### Calculated mean nearest-neighbour distance and band gap of crystals that contain tin

The following table contains mean nearest-neighbour distance and band gap for 10 crystals that contain tin. The values were calculated with VASP at the AM05+SOC level.

| crystal | structure | mean nearest-neighbour distance (Å) | band gap (eV) |
|---|---|---|---|
| MgAgSn | half-Heusler | 2.7917 | 0.000 |
| SnC7 | P-43m | 1.7055 | 1.220 |
| SnO2 | rutile | 2.0719 | 0.928 |
| Sn7C | P-43m | 2.4969 | 0.000 |
| SnPb2S3 | I4/mmm | 2.8854 | 0.246 |
| MgZnSn | half-Heusler | 2.7560 | 0.000 |
| SnC | zinc blende | 2.1856 | 0.795 |
| MgAuSn | half-Heusler | 2.7736 | 0.000 |
| SnO2 | fluorite | 2.1988 | 0.200 |
| MgCuSn | half-Heusler | 2.6669 | 0.000 |

The mean nearest-neighbour distance ranges from 1.7055 Å for SnC7 to 2.8854 Å for SnPb2S3. Crystals with a larger band gap tend to have a smaller mean nearest-neighbour distance. Against this trend, the mean nearest-neighbour distance of SnPb2S3 (2.8854 Å) is larger than that of Sn7C (2.4969 Å), even though the band gap of SnPb2S3 (0.246 eV) is larger than that of Sn7C (0.000 eV). The mean nearest-neighbour distance does not follow a single direction down the group in the series MgCuSn 2.6669 Å, MgAgSn 2.7917 Å, MgAuSn 2.7736 Å, where all other elements are kept the same.